**Elastic constant C12 and formation energy of crystals that contain indium**

The table below lists the elastic constant C12 and formation energy of 8 crystals that contain indium, all calculated with MACE-MPA-0+D3(BJ) in MACE 0.3.16.

\begin{tabular}{lrr}
\hline
crystal & C12 (GPa) & formation energy (eV/atom) \\
\hline
Sc2GaInS6 (P-3m1) & 106.41 & -1.15 \\
GaInTe2 (R3m) & 22.83 & -0.31 \\
Ba2InSbO6 (P4/mmm) & 73.23 & -2.34 \\
Ga2In2Bi3As (R3m) & 39.01 & 0.03 \\
AlInS3 (R32) & 78.00 & -0.88 \\
In2SeS (P6\_3mc) & 28.96 & -0.55 \\
ScAl2InN4 (P3m1) & 119.38 & -1.15 \\
AlInSe3 (R32) & 64.83 & -0.63 \\
\hline
\end{tabular}

On the whole, crystals with a higher formation energy have a lower elastic constant C12, though there are exceptions. The tendency does not always hold. For Sc2GaInS6 the formation energy is −1.15 eV/atom, for Ba2InSbO6 it is −2.34 eV/atom. The elastic constant C12 of Sc2GaInS6 is 106.41 GPa, which is higher than the 73.23 GPa of Ba2InSbO6. Of all the crystals listed, ScAl2InN4 has the highest elastic constant C12 (119.38 GPa) and GaInTe2 the lowest (22.83 GPa).